### Table: band gap, formation energy, mean nearest-neighbour distance and effective electron mass for crystals that contain silver

Here are the calculated band gap, formation energy, mean nearest-neighbour distance and effective electron mass for 15 crystals that contain silver, obtained with PBE+D3(BJ) in SIESTA.

\begin{tabular}{lrrrr}
\hline
crystal & band gap (eV) & formation energy (eV/atom) & mean nearest-neighbour distance (Å) & electron mass (mₑ) \\
\hline
Cs2AgAuO2 (Fmmm) & 1.469 & -0.8926 & 2.36 & 0.44 \\
Mg3Ag2S4 (P-43m) & 1.323 & -0.9236 & 2.54 & 0.15 \\
Cs2InAgCl6 (Fm-3m) & 0.981 & -1.6827 & 2.81 & 0.27 \\
AgCl (rock salt) & 1.140 & -0.5678 & 2.77 & 0.27 \\
CuAg2Br3 (P-3m1) & 0.372 & -0.4174 & 2.77 & 0.19 \\
Ag2Bi2SO3 (Imm2) & 0.324 & -0.5880 & 2.35 & 0.33 \\
Cs2InAgF6 (Fm-3m) & 1.999 & -2.5490 & 2.38 & 0.42 \\
LiAgCl2 (R-3m) & 2.676 & -1.3175 & 2.61 & 0.39 \\
NaAgGeS3 (P2\_1) & 1.428 & -0.6039 & 2.36 & 0.29 \\
KAgSnF6 (F-43m) & 1.531 & -2.2571 & 2.19 & 0.52 \\
KAgSiF6 (F-43m) & 3.376 & -2.6429 & 1.94 & 0.58 \\
LiAgGeS3 (P2\_1) & 1.586 & -0.6470 & 2.30 & 0.33 \\
KAgGeF6 (F-43m) & 2.129 & -2.2490 & 2.05 & 0.51 \\
CsAgO (I4/mmm) & 1.455 & -0.8686 & 2.38 & 0.50 \\
Cs4AgAu3O4 (Fmm2) & 1.469 & -0.8972 & 2.37 & 0.39 \\
\hline
\end{tabular}

As a tendency, a larger effective electron mass goes with a larger band gap. Ag2Bi2SO3 and Mg3Ag2S4 go against this. The effective electron mass of Ag2Bi2SO3 is larger (0.33 mₑ against 0.15 mₑ), but its band gap is smaller (0.324 eV against 1.323 eV). The mean effective electron mass is 0.54 mₑ for the 3 crystals that contain potassium and 0.33 mₑ for the remainder. Whether each of these crystals can actually be made is not something these calculations show. Some are known only on paper.